**Point defects in crystals that contain lutetium compared by change in volume per atom and distance to the site's neighbours**

Calculations with PBE in VASP give the change in volume per atom and distance to the site's neighbours of 13 point defects in crystals that contain lutetium, collected in the table below.

\begin{tabular}{lrrrr}
\hline
crystal & crystal structure & defect & change in volume (\%) & mean distance to neighbours (Å) \\
\hline
LaLuSO2 & P3m1 & Sr-doped, +1.5\% biaxial strain in the (0001) plane, cell of 35 atoms & 0.12 & 2.5724 \\
NaLuO2 & I4\_1/amd & Mg-doped, cell of 32 atoms & 0.76 & 2.1082 \\
LuY2ScO6 & P3m1 & Sr-doped, cell of 40 atoms & 1.98 & 2.5496 \\
LuYBiAs & R3m & 25\% S & -4.17 & 2.9873 \\
LuSc2N3 & Immm & Sn-doped, cell of 30 atoms & -0.94 & 2.2817 \\
LuYO3 & P3m1 & 16.7\% Zr & -0.60 & 2.3145 \\
CaLu2S4 & spinel & In-doped, cell of 28 atoms & -0.41 & 2.6740 \\
LuAlO3 & R3m & Ti-doped, cell of 35 atoms & -2.23 & 2.0964 \\
LuNi2 & cubic Laves & 12.5\% Sc & -0.88 & 2.9446 \\
Lu4P2S3 & P-6m2 & Ge-doped, cell of 27 atoms & 1.26 & 3.1211 \\
Lu2Ga8Co & P4/mmm & 12.5\% Al & -0.48 & 2.4933 \\
LuF3 & P-3m1 & Ca-doped, +1.2\% biaxial strain in the (0001) plane, cell of 36 atoms & 0.73 & 2.3704 \\
LaLuY2O6 & P3m1 & Hf-doped, cell of 30 atoms & -1.09 & 2.1414 \\
\hline
\end{tabular}

Knowing the change in volume per atom of a crystal here says little about its distance to the site's neighbours. Sr-doped LuY2ScO6 tops the list for change in volume per atom with 1.98 %, while LuYBiAs with 25% S comes last with −4.17 %.